### Point defects in crystals that contain silicon: outward shift of the neighbours, maximum shift of a host atom and maximum gap near the Fermi level

GFN1-xTB calculations in tblite 0.8.0 supply the outward shift of the neighbours, maximum shift of a host atom and maximum gap near the Fermi level for the 11 point defects in crystals that contain silicon of this table.

| crystal | crystal structure | defect | mean outward shift of neighbours (Å) | max. shift of a host atom (Å) | max. gap near the Fermi level (eV) |
|---|---|---|---|---|---|
| Si2GeN4 | I-42d | Si-on-Ge antisite, cell of 28 atoms | -0.130 | 0.130 | 3.368 |
| SiGe2 | P3m1 | Si vacancy (site 1 of 2), cell of 23 atoms | -0.120 | 0.125 | 0.236 |
| SiGe | Imm2 | Si-on-Ge antisite (site 4 of 5), cell of 50 atoms | -0.052 | 0.055 | 0.238 |
| SiGe4 | C2/m | Si-on-Ge antisite (site 4 of 4), cell of 30 atoms | -0.026 | 0.030 | 0.306 |
| Si5Ge3 | C2/c | Ge-on-Si antisite (site 3 of 3), cell of 32 atoms | 0.041 | 0.043 | 0.308 |
| Si2Ge | I-4m2 | Ge-on-Si antisite (next to 4 Si), cell of 30 atoms | 0.051 | 0.051 | 0.357 |
| Si3C5 | P-43m | C vacancy (next to 1 C), cell of 31 atoms | 0.073 | 0.218 | 0.709 |
| Si4SnC5 | P3m1 | Sn-on-Si antisite (site 4 of 4), cell of 30 atoms | 0.199 | 0.201 | 1.937 |
| SiC | Amm2 | C vacancy (next to 2 C), +3% biaxial strain in the (001) plane, cell of 31 atoms | 0.265 | 0.282 | 0.770 |
| Si7SnC8 | Cm | Si vacancy (site 3 of 7), cell of 31 atoms | 0.429 | 0.713 | 1.849 |
| Si5SnC6 | Cm | Si vacancy (site 3 of 5), cell of 23 atoms | 0.433 | 0.824 | 2.620 |

The largest outward shift of the neighbours is found for the Si vacancy in Si5SnC6 and the smallest for the Si-on-Ge antisite in Si2GeN4, with 0.433 Å and -0.130 Å. A larger outward shift of the neighbours mostly goes with a larger maximum shift of a host atom. The Ge-on-Si antisite in Si5Ge3 runs against this: its outward shift of the neighbours is larger than that of the Si-on-Ge antisite in Si2GeN4 (0.041 Å against -0.130 Å), yet its maximum shift of a host atom is smaller (0.043 Å against 0.130 Å). A mean outward shift of the neighbours of 0.354 Å holds for the 3 crystals that contain tin, and one of 0.013 Å for the others.